For 9 crystals that contain germanium, the effective electron masses were calculated with LDA, using Quantum ESPRESSO 7.5, and the results are collected in the following table. Prior to these calculations, all structures were relaxed with PBE. Of the quantities listed, only the mean atomic mass is independent of the calculations, since it is fixed by the formula.

| crystal | electron mass (mₑ) | mean atomic mass (u) |
|---|---|---|
| Si2GeO6 (C222) | 0.55 | 24.98 |
| Li4Cd2SiGeO8 (C2) | 0.44 | 30.08 |
| ZrSi2GeSn2N8 (Pm) | 0.31 | 40.68 |
| ZrHfGe2O8 (I-4m2) | 0.49 | 45.25 |
| Hf2SiGeO8 (I-4) | 1.20 | 48.81 |
| Hf3Ge3N8 (P-6) | 0.32 | 61.82 |
| CaHgGeSe3 (P-6) | 1.45 | 91.70 |
| TiPtGe (half-Heusler) | 0.55 | 105.19 |
| HfPtGe (half-Heusler) | 0.21 | 148.73 |

The mean atomic mass and the effective electron mass show no discernible correlation here. The effective electron mass ranges from 0.21 mₑ for HfPtGe to 1.45 mₑ for CaHgGeSe3.